Maximum atomic spin moments, crystals that contain manganese

The table lists maximum atomic spin moments for 19 crystals that contain manganese, calculated with LDA (VWN) in FLEUR. Before these runs, each structure was relaxed with PBE. Mean atomic mass is not a calculated result. It follows from the formula.

```
crystal             max. spin moment of an atom (μB)  mean atomic mass (u)
MnAuIr2 (Pmm2)                                  3.24                   159
MnHg (CsCl type)                                3.70                   128
MnPtTe2 (P-3m1)                                 3.51                   126
MnFePt2 (I-4m2)                                 3.37                   125
MnAuSb (I-4m2)                                  4.05                   125
MnNi2Pt (P2/m)                                  3.31                    92
MnCo4Pd2Pt (Pmmm)                               3.18                    87
LaMnCo (Imma)                                   2.65                    84
Mn2ZnCd (P4/mmm)                                3.13                    72
Mn2ZnPd (P4/mmm)                                3.54                    70
NbVMn (Imma)                                    0.00                    66
CaMnSe2 (I4_1/amd)                              4.23                    63
Mn3Ge (P6_3/mmc)                                1.42                    59
Mn3Ge (Cu3Au type)                              1.67                    59
MnNi (P4/mmm)                                   3.39                    57
Mn2GaCoN (P4/mmm)                               1.25                    51
MnS (rock salt)                                 3.92                    43
CaMnO2 (I4_1/amd)                               4.35                    32
MgMnF4 (Cmmm)                                   4.41                    26
```

The largest maximum atomic spin moment belongs to MgMnF4 (4.41 μB), the smallest maximum atomic spin moment to NbVMn (0.00 μB). Mean atomic mass and maximum atomic spin moment are not clearly related here.